This table gives calculated values of density, elastic constant C13, isotopically pure lattice thermal conductivity at 300 K and elastic constant C11 for 9 crystals of three elements. The calculations were done with PBEsol in VASP.

| crystal | structure | density (g/cm³) | C13 (GPa) | lattice thermal conductivity at 300 K, single isotopes (W/(m K)) | C11 (GPa) |
|---|---|---|---|---|---|
| MgCdTe2 | P-4m2 | 4.814 | 33 | 5.1 | 60 |
| RbBiS2 | R-3m | 5.311 | 28 | 1.8 | 76 |
| Zr2N2O | I4/mmm | 4.283 | 128 | 23.8 | 190 |
| NaBO2 | I-42d | 3.207 | 107 | 10.0 | 326 |
| NaSbN2 | R-3m | 5.703 | 29 | 19.5 | 311 |
| Al3Sb2As | P3m1 | 4.072 | 32 | 27.5 | 104 |
| Al2GaAs3 | I-4m2 | 4.218 | 53 | 36.0 | 133 |
| Hg3TeS2 | I-4m2 | 7.742 | 47 | 0.6 | 80 |
| LiNbO3 | R3c | 4.673 | 72 | 4.2 | 202 |

There is a tendency here: the higher the density, the lower the isotopically pure lattice thermal conductivity at 300 K. It does not hold for every pair. Compare NaSbN2 with LiNbO3. Although NaSbN2 has the higher density of the two (5.703 g/cm³ and 4.673 g/cm³), its isotopically pure lattice thermal conductivity at 300 K of 19.5 W/(m K) is higher than the 4.2 W/(m K) of LiNbO3. The highest isotopically pure lattice thermal conductivity at 300 K in this table is that of Al2GaAs3, 36.0 W/(m K), while the lowest is that of Hg3TeS2, 0.6 W/(m K).